The values in this table come from PBEsol calculations in the unnamed code and cover the longitudinal speed of sound, maximum zone-centre phonon frequency without LO shift and shear modulus of 10 crystals with the Heusler structure that contain tungsten.

\begin{tabular}{lrrr}
\hline
crystal & longitudinal speed of sound (km/s) & max. phonon at Γ, no LO shift (cm⁻¹) & shear modulus (GPa) \\
\hline
TaWMo2 & 5.505 & 236.1 & 124.0 \\
IrWGe2 & 4.648 & 210.4 & 69.0 \\
TaW2Mo & 5.160 & 224.5 & 121.2 \\
RuWGe2 & 4.790 & 211.0 & 47.1 \\
NbWMo2 & 5.909 & 250.1 & 120.3 \\
Ta2IrW & 4.784 & 185.2 & 115.8 \\
TaNbW2 & 4.819 & 236.5 & 87.3 \\
V2FeW & 6.124 & 273.8 & 120.1 \\
PtWGe2 & 4.585 & 193.6 & 77.6 \\
TaNb2W & 4.719 & 221.3 & 59.1 \\
\hline
\end{tabular}

Crystals with a higher maximum zone-centre phonon frequency without LO shift mostly have a higher longitudinal speed of sound as well. Counter to this tendency, the longitudinal speed of sound of IrWGe2 (4.648 km/s) is lower than that of Ta2IrW (4.784 km/s), even though the maximum zone-centre phonon frequency without LO shift of IrWGe2 is higher (210.4 cm⁻¹ vs 185.2 cm⁻¹). The highest longitudinal speed of sound belongs to V2FeW (6.124 km/s), the lowest to PtWGe2 (4.585 km/s).